Minimum direct gaps of crystals that contain niobium

Calculated values of minimum direct gaps for 19 crystals that contain niobium are collected in the table. The calculations used r2SCAN in Quantum ESPRESSO. All structures come from an earlier relaxation with PBE, a different method. Mean atomic masses are taken from the formula and are not results of the calculations.

```
crystal           structure  mean atomic mass (u)  minimum direct gap (eV)
ScNbO4                 P2_1                 33.64                    3.166
RbNbO3     cubic perovskite                 45.27                    2.347
LiNbO3                 Cmcm                 29.57                    3.865
NbVAg2O6                 R3                 45.56                    1.981
NaNbO3                  R3m                 32.78                    3.859
TaNb3N4                Pmm2                 64.46                    0.825
LiNbWO6                  R3                 42.19                    2.984
LiNbO3                  R3c                 29.57                    4.000
NbAlO4               I4_1/a                 30.65                    3.478
K2TaNbO6                R3m                 44.80                    2.568
NbAlO4                P-4m2                 30.65                    2.591
KNbO3      cubic perovskite                 36.00                    2.605
RbLiNb2O6                R3                 37.42                    4.444
LiNb2AgO6                R3                 39.66                    2.929
ScNbO4                 Cmmm                 33.64                    2.631
TaNbCu2O6                R3                 49.69                    0.659
LiNbO3               P4/mbm                 29.57                    2.551
LiNbMoO6                 R3                 32.42                    2.951
Li2TaNbS6                R3                 48.01                    1.104
```

In most cases, the minimum direct gap is smaller where the mean atomic mass is higher. Compare RbLiNb2O6 with LiNbO3 (P4/mbm): RbLiNb2O6 has the higher mean atomic mass, 37.42 u against 29.57 u, and still its minimum direct gap (4.444 eV) is larger than that of LiNbO3 (P4/mbm) (2.551 eV). LiNbWO6 and NbAlO4 (P-4m2) also go against the tendency. The mean atomic mass of LiNbWO6 is higher, 42.19 u compared with 30.65 u, but the minimum direct gap of LiNbWO6 is larger, 2.984 eV compared with 2.591 eV.